# Calculated minimum direct gaps for crystals of two elements

The values in the table are computed ones: the minimum direct gaps of 10 crystals of two elements, from PBEsol+D3(BJ) runs in GPAW. We did not relax the structures with the same method. They had been relaxed with PBE before these calculations. Unlike the other columns, the mean atomic mass needs no calculation. It follows from the formula.

| crystal | structure | minimum direct gap (eV) | mean atomic mass (u) |
|---|---|---|---|
| ZnTe | wurtzite | 1.04 | 96 |
| CdS | wurtzite | 0.97 | 72 |
| In2S3 | R-3c | 0.36 | 65 |
| Sn3N4 | Fd-3m | 0.19 | 59 |
| GaP | zinc blende | 1.57 | 50 |
| BAs | zinc blende | 3.23 | 43 |
| AlN | rock salt | 5.38 | 20 |
| AlN | wurtzite | 3.98 | 20 |
| SiO2 | P4_12_12 | 5.51 | 20 |
| AlH3 | R-3c | 2.11 | 8 |

A lower mean atomic mass is usually found in the crystals with a larger minimum direct gap, although not in every case. Compare ZnTe with Sn3N4. Although ZnTe has a larger minimum direct gap (1.04 eV versus 0.19 eV), its mean atomic mass is higher (96 u versus 59 u). The minimum direct gap spans the range from 0.19 eV for Sn3N4 to 5.51 eV for SiO2. The 3 crystals that contain aluminium have a mean minimum direct gap of 3.82 eV, the others one of 1.84 eV.